For 14 crystals of space group I4_1/a we list here the band gap and density, which were obtained from calculations with r2SCAN, carried out in VASP.

| crystal | band gap (eV) | density (g/cm³) |
|---|---|---|
| SrAu2O4 | 1.88 | 9.18 |
| BaAu2O4 | 1.78 | 9.17 |
| HfV2H4 | 0.00 | 8.35 |
| AuSb4 | 0.00 | 7.83 |
| ZnAg2O4 | 1.03 | 7.08 |
| ZrGeO4 | 4.49 | 5.97 |
| ZrSiO4 | 4.74 | 5.14 |
| CaCu2O4 | 0.89 | 4.98 |
| CaNi2O4 | 0.82 | 4.66 |
| NaIO4 | 2.66 | 4.30 |
| KTcSe4 | 0.17 | 3.88 |
| KIO4 | 3.13 | 3.73 |
| Li4HN | 2.42 | 1.24 |
| Li4PH | 1.56 | 1.16 |

The highest density in the table belongs to SrAu2O4 and the lowest to Li4PH, the two values being 9.18 g/cm³ and 1.16 g/cm³. No clear connection between the band gap and the density can be made out in this table. Averaged over the 3 crystals that contain gold, the density comes to 8.73 g/cm³, compared with 4.59 g/cm³ for the remainder.